Below are gap between filled and empty levels and defect formation energy of 13 point defects in crystals that contain phosphorus. The values come from r2SCAN calculations run in VASP 6.6.1.

```
crystal,crystal structure,defect,gap between filled and empty levels (eV),defect formation energy (eV)
Ga3AsP2,P3m1,"As-on-P antisite (site 2 of 2), cell of 24 atoms",1.61,0.14
Al4SbAs2P,P-42m,"As-on-Sb antisite, cell of 64 atoms",1.06,-1.05
Ga4P3N,P-4m2,"P-on-N antisite, cell of 32 atoms",0.97,-0.73
Ba2TlPCl2,P-6m2,"Tl-on-Ba antisite, cell of 24 atoms",0.40,2.21
Al6As3PN2,P31m,"P-on-N antisite, cell of 36 atoms",0.39,0.60
Al3As2P,I-4m2,"Al-on-As antisite, cell of 30 atoms",0.26,4.30
GaAlP2,R3m,"Al-on-P antisite (next to 3 Ga and 1 P), cell of 28 atoms",0.04,2.18
GaIn5Sb2P4,C222,"In vacancy (site 3 of 3), cell of 23 atoms",0.00,3.69
Ta2Nb4AsP5,Cm,"Nb vacancy (site 2 of 4), cell of 35 atoms",0.00,4.52
TaNbP2,Cm,"Kr interstitial, cell of 37 atoms",0.00,12.52
BaCdPF,P4/nmm,"F vacancy, cell of 31 atoms",0.00,6.76
Al2Ga4P5N,C2,"Ga vacancy (next to 4 P), cell of 35 atoms",0.00,4.56
TaNb3P4,Cm,"Ta-on-Nb antisite (site 2 of 3), cell of 24 atoms",0.00,0.18
```

Crystals with a higher defect formation energy mostly have a smaller gap between filled and empty levels. The Al-on-As antisite in Al3As2P and the Ta-on-Nb antisite in TaNb3P4 break the pattern. Defect formation energy: 4.30 eV for the Al-on-As antisite in Al3As2P, 0.18 eV for the Ta-on-Nb antisite in TaNb3P4. Gap between filled and empty levels: 0.26 eV for the Al-on-As antisite in Al3As2P, 0.00 eV for the Ta-on-Nb antisite in TaNb3P4, so the gap between filled and empty levels of the Al-on-As antisite in Al3As2P is larger.

Defects are neutral, and the pure elements serve as the source and sink for exchanged atoms.